Worked example: band gap, effective hole mass and volume per atom of crystals of space group P2_1 that contain sulfur

Consider 9 crystals of space group P2_1 that contain sulfur. For each of them, band gap, effective hole mass and volume per atom were calculated with PBEsol, using VASP 6.6.1, and the results are collected in the table. Usually the band gaps obtained with PBEsol fall below the measured ones.

```
crystal     band gap (eV)  hole mass (mₑ)  volume per atom (Å³)
In4Se3S               0.4           0.254                24.981
Na5YSe2S2             2.5           1.832                24.912
Na5InSe2S2            1.7           0.553                24.476
Na5AlSe2S2            2.3           1.661                23.481
Na3AsSe2S2            0.8           0.823                22.851
HfSnS4                0.8           1.129                21.178
NbInS2O2              1.5           1.511                15.738
Co2SbAsS2             0.5           0.481                14.906
ZnH4SN2               3.1           0.668                 9.944
```

Reading down the column, In4Se3S has the largest volume per atom, 24.981 Å³, and ZnH4SN2 the smallest, 9.944 Å³. For this set, knowing volume per atom tells us little about band gap. The 5 crystals that contain selenium have a mean volume per atom of 24.140 Å³. The others average 15.442 Å³. Similar volume per atom does not guarantee similar band gap, as In4Se3S (24.981 Å³, 0.4 eV) and Na5YSe2S2 (24.912 Å³, 2.5 eV) show.